Below we give the volume per atom and density of states near the Fermi level for 10 crystals of space group Pm-3m, as calculated with LDA in SIESTA. The mean atomic mass does not come from the calculations but follows directly from the formula.

| crystal | volume per atom (Å³) | DOS within 0.2 eV of the Fermi level (states/eV per atom) | mean atomic mass (u) |
|---|---|---|---|
| Zn4Te3Se | 20.910 | 0.431 | 90 |
| Sc3InB | 19.338 | 0.978 | 52 |
| YAg3B | 16.883 | 0.391 | 85 |
| YRh3B | 14.034 | 0.676 | 82 |
| Ti3AlC | 13.932 | 0.564 | 37 |
| Cd3HgO4 | 12.856 | 0.110 | 75 |
| ZrIn3N4 | 12.560 | 0.256 | 61 |
| Zr3HfCN3 | 11.761 | 0.274 | 63 |
| HfTa3CN3 | 10.626 | 0.376 | 97 |
| Mg3NiO4 | 8.845 | 0.192 | 24 |

A higher density of states near the Fermi level mostly goes with a larger volume per atom in this set. HfTa3CN3 and Cd3HgO4 illustrate a departure: the density of states near the Fermi level is 0.376 states/eV per atom for HfTa3CN3 and 0.110 states/eV per atom for Cd3HgO4, but the volume per atom of HfTa3CN3 (10.626 Å³) is smaller than that of Cd3HgO4 (12.856 Å³). The density of states near the Fermi level ranges from 0.110 states/eV per atom for Cd3HgO4 to 0.978 states/eV per atom for Sc3InB.